The table lists the transverse speed of sound, maximum zone-centre phonon frequency without LO shift and Fermi velocity of 13 crystals of two elements. We calculate all values with PBEsol in VASP 6.6.1.

| crystal | transverse speed of sound (km/s) | max. phonon at Γ, no LO shift (cm⁻¹) | mean Fermi velocity (×10⁵ m/s) |
|---|---|---|---|
| HfZn3 (Fm-3m) | 1.8 | 187 | 5.798 |
| Co3Rh (Cu3Au type) | 3.3 | 229 | 3.022 |
| Co2P (antifluorite) | 4.0 | 421 | 4.972 |
| Ni3Pd (Cu3Au type) | 3.1 | 275 | 2.604 |
| ThZn2 (P6/mmm) | 2.0 | 195 | 3.641 |
| MgAl3 (Cmmm) | 3.7 | 328 | 9.972 |
| ThCu2 (P6/mmm) | 1.9 | 196 | 4.190 |
| CoRu (P4/mmm) | 3.9 | 218 | 4.016 |
| VC (rock salt) | 6.2 | 571 | 4.753 |
| Li2Zn (P6/mmm) | 2.6 | 391 | 8.282 |
| CoMo2 (Fmmm) | 2.9 | 265 | 4.915 |
| YAg2 (P6/mmm) | 1.7 | 171 | 5.029 |
| In2Cu (CdI2 type) | 1.4 | 179 | 11.185 |

A higher maximum zone-centre phonon frequency without LO shift mostly goes with a higher transverse speed of sound in this set. One exception is Li2Zn: its maximum zone-centre phonon frequency without LO shift is higher than that of CoRu (391 cm⁻¹ against 218 cm⁻¹), yet its transverse speed of sound is lower (2.6 km/s against 3.9 km/s). The highest maximum zone-centre phonon frequency without LO shift belongs to VC (571 cm⁻¹) and the lowest maximum zone-centre phonon frequency without LO shift to YAg2 (171 cm⁻¹).